### Computed ionisation energy and minimum direct gap for a set of single layers that contain chlorine

We report the ionisation energy and minimum direct gap of 11 single layers that contain chlorine, calculated at the HSE06@PBE level with GPAW 26.7.0. All structures had been optimised with PBEsol before the present calculations.

```
crystal	ionisation energy (eV)	minimum direct gap (eV)
MoCl3	5.828	0.6
GaClO	8.902	2.8
NbAgCl6	7.690	3.2
HgGeCl6	8.424	3.8
CdBiClO2	7.714	4.4
PbCl2	7.904	4.7
MgCdCl4	8.830	5.8
YClO	8.461	6.7
LuYCl6	9.346	6.9
MgCl2	9.201	7.5
CaCl2	9.185	7.7
```

Of the crystals considered, LuYCl6 has the highest ionisation energy, at 9.346 eV, whereas MoCl3 has the lowest, at 5.828 eV. On the whole, the data show a positive tendency, with a higher ionisation energy mostly found alongside a larger minimum direct gap. Comparing PbCl2 with GaClO illustrates a departure from the trend. With a minimum direct gap of 4.7 eV against 2.8 eV, PbCl2 might be expected to follow the pattern, yet its ionisation energy of 7.904 eV is lower than the 8.902 eV found for GaClO.